The table below collects the formation energy, elastic constant C44, volume per atom and Debye temperature of 7 crystals that contain hafnium, all of which were calculated at the PET-OMat-S level with UPET.

| crystal | formation energy (eV/atom) | C44 (GPa) | volume per atom (Å³) | elastic Debye temperature (K) |
|---|---|---|---|---|
| HfTi2V2N5 (R-3m) | -1.4608 | 172.3 | 9.750 | 668 |
| Sc2HfN3 (P-3m1) | -1.9849 | 159.6 | 11.561 | 678 |
| Hf2TiNb2C5 (I4mm) | -0.7906 | 157.1 | 11.636 | 636 |
| ZrHf3N4 (Pm-3m) | -1.8069 | 103.1 | 11.767 | 486 |
| Zr3HfN4 (P4/mmm) | -1.8147 | 100.0 | 12.014 | 557 |
| Zr4HfN5 (R-3m) | -1.8183 | 159.4 | 12.043 | 567 |
| Hf2CrWN2 (P4mm) | -1.1437 | 114.4 | 12.631 | 451 |

- On the whole, the elastic constant C44 and the Debye temperature rise together: where the elastic constant C44 is higher, the Debye temperature is usually higher too.
- One departure from the trend concerns Hf2CrWN2 and Zr3HfN4. Although the elastic constant C44 of Hf2CrWN2 is higher, at 114.4 GPa compared with 100.0 GPa, its Debye temperature is lower, 451 K against 557 K.
- Averaged over the 3 crystals that contain zirconium, the elastic constant C44 is 120.8 GPa, while the other crystals average 150.8 GPa.
- The highest elastic constant C44 in the set belongs to HfTi2V2N5 (172.3 GPa), and the lowest to Zr3HfN4 (100.0 GPa).